Crystals of four elements: maximum atomic spin moments

The table below gives the maximum atomic spin moments of 9 crystals of four elements, calculated with TASK in VASP 6.6.1. The structures were not relaxed in these calculations but had been relaxed with r2SCAN before. The mean atomic mass is simply derived from the formula and is not a calculated result.

```
crystal     structure  mean atomic mass (u)  max. spin moment of an atom (μB)
ZnCuSn2O6          R3                    46                               0.7
NiCu2SnS4         I-4                    54                               1.2
MnAlSbS           R3m                    59                               4.6
HfNbV2N4       P4/mmm                    54                               2.1
Mg2ZnNiO4          Pm                    30                               1.7
BaSrRu2O6        Imm2                    52                               1.6
AlGaFe2Co4     P4/nmm                    56                               3.1
TiNbV2O8         P2/m                    31                               1.6
MnInAsSe          R3m                    81                               4.5
```

Crystals with a larger maximum atomic spin moment tend, on the whole, to have a higher mean atomic mass as well. For Mg2ZnNiO4 and NiCu2SnS4 the tendency is reversed. The maximum atomic spin moment is 1.7 μB for Mg2ZnNiO4 and 1.2 μB for NiCu2SnS4, while the mean atomic mass is 30 u and 54 u, so that the mean atomic mass of Mg2ZnNiO4 is lower despite its larger maximum atomic spin moment. The largest maximum atomic spin moment belongs to MnAlSbS (4.6 μB), and the smallest maximum atomic spin moment to ZnCuSn2O6 (0.7 μB).